## Computed ionisation energy, surface energy and minimum direct gap of films with (110) faces that contain oxygen

The table below lists the ionisation energy, surface energy and minimum direct gap of 13 films with (110) faces that contain oxygen. All values were calculated with PBEsol in VASP 6.6.1.

\begin{tabular}{lrrrrr}
\hline
crystal & crystal structure & film & ionisation energy (eV) & surface energy (J/m²) & minimum direct gap (eV) \\
\hline
Zn2CdO3(110) & I4/mmm & 6.7 Å & 5.0 & 0.54 & 0.90 \\
Ca3CdO4(110) & P4/mmm & 9.5 Å & 4.2 & 0.69 & 2.20 \\
TiO2(110) & I4\_1/amd & 12.0 Å & 6.8 & 1.25 & 2.25 \\
GeSnO4(110) & I4\_1md & 4.6 Å & 8.2 & 1.03 & 2.09 \\
TiSiO4(110) & Imm2 & 9.7 Å & 6.2 & 1.29 & 0.86 \\
TaNO(110) & C2/m & 11.1 Å & 6.5 & 0.93 & 2.21 \\
YNbO4(110) & C2/c & 9.5 Å & 5.3 & 1.14 & 3.44 \\
AlGaO3(110) & C2/m & 8.7 Å & 6.8 & 1.65 & 2.66 \\
SnO2(110) & I4\_1/amd & 4.3 Å & 6.4 & 1.53 & 1.40 \\
Ba2YTaO6(110) & Fm-3m & 11.9 Å & 5.2 & 1.38 & 2.47 \\
YVO4(110) & I4\_1/amd & 10.0 Å & 7.6 & 0.81 & 2.73 \\
ZnO(110) & zinc blende & 9.7 Å & 6.0 & 1.04 & 1.12 \\
LuPO4(110) & I4\_1/amd & 4.8 Å & 7.5 & 0.99 & 4.35 \\
\hline
\end{tabular}

Within this set of crystals, ionisation energy and surface energy showed no clear connection. The surface energy ranged from 0.54 J/m² for Zn2CdO3(110) to 1.65 J/m² for AlGaO3(110).